**A survey of maximum gap near the Fermi level, change in volume per atom and distance to the site's neighbours in point defects in crystals that contain indium**

All entries in the table below, the maximum gap near the Fermi level, change in volume per atom and distance to the site's neighbours of 9 point defects in crystals that contain indium, are results of calculations with r2SCAN performed in GPAW 26.7.0.

| crystal | crystal structure | defect | max. gap near the Fermi level (eV) | change in volume (%) | mean distance to neighbours (Å) |
|---|---|---|---|---|---|
| In4Sb3As | Amm2 | 25% Cd | 0.22 | −1.21 | 2.75 |
| Al2GaIn2Sb5 | Imm2 | 20% Sn | 0.34 | 0.40 | 2.69 |
| AlGaInAs3 | Cm | Hg-doped, cell of 24 atoms | 0.50 | 1.61 | 2.62 |
| Ga3InAs4 | P-43m | 25% Si | 0.54 | −0.66 | 2.46 |
| InAlN2 | R-3m | 25% Sn | 0.84 | 2.06 | 2.33 |
| AlIn3As2P2 | Pmm2 | Si-doped, cell of 32 atoms | 0.95 | 0.46 | 2.55 |
| Al3InSb4 | P-43m | 25% Ge | 0.96 | −4.88 | 2.54 |
| Ga2InN3 | I-4m2 | 16.7% C, +2% biaxial strain in the (001) plane | 1.05 | 1.46 | 2.00 |
| Al5InN6 | P31m | Sn-doped, cell of 36 atoms | 3.08 | 3.00 | 2.12 |

The distance to the site's neighbours and the maximum gap near the Fermi level broadly run against each other: where the distance to the site's neighbours is larger, the maximum gap near the Fermi level is usually smaller. A counterexample is provided by Si-doped AlIn3As2P2 and Ga3InAs4 with 25% Si. With a distance to the site's neighbours of 2.55 Å, Si-doped AlIn3As2P2 lies above Ga3InAs4 with 25% Si at 2.46 Å, but its maximum gap near the Fermi level, at 0.95 eV, is larger than the 0.54 eV found for Ga3InAs4 with 25% Si.

For the 3 crystals that contain nitrogen, the distance to the site's neighbours averages 2.15 Å. The other crystals in the table average 2.60 Å. Of the crystals in the table, In4Sb3As with 25% Cd has the largest distance to the site's neighbours, at 2.75 Å, and Ga2InN3 with 16.7% C the smallest, at 2.00 Å.